Crystals that contain aluminium and their calculated formation energy, density and mean nearest-neighbour distance

Table 1 gives calculated values of formation energy, density and mean nearest-neighbour distance for 7 crystals that contain aluminium. The calculations used PET-OMat-S and were run in UPET 0.3.1. The mean atomic mass requires no calculation beyond the formula of each crystal.

```
crystal                 formation energy (eV/atom)  density (g/cm³)  mean atomic mass (u)  mean nearest-neighbour distance (Å)
Al8P3N5 (P3m1)                              -0.868             2.85                    24                                2.021
BaAlSiH (P3m1)                              -0.433             3.77                    48                                2.158
Al3Ga3Fe2 (P2/m)                            -0.277             5.25                    50                                2.374
Mn4Al4Co3NiSi4 (P-43m)                      -0.448             6.26                    42                                2.424
Al4Ni3Pd (P4/mmm)                           -0.703             6.40                    49                                2.525
AlIn3As3P (R3m)                             -0.286             4.78                    78                                2.557
TiAl3Ru2 (Pmmm)                             -0.504             6.34                    55                                2.587
```

Across the table, the mean nearest-neighbour distance is largest for TiAl3Ru2 and smallest for Al8P3N5. The two values are 2.587 Å and 2.021 Å. The data show a tendency for the mean nearest-neighbour distance and the mean atomic mass to move together. A crystal with a larger mean nearest-neighbour distance mostly has a higher mean atomic mass. Mn4Al4Co3NiSi4 runs against this tendency when compared with BaAlSiH. Its mean nearest-neighbour distance is larger, with 2.424 Å as opposed to 2.158 Å. Its mean atomic mass, however, is lower, with 42 u as opposed to 48 u.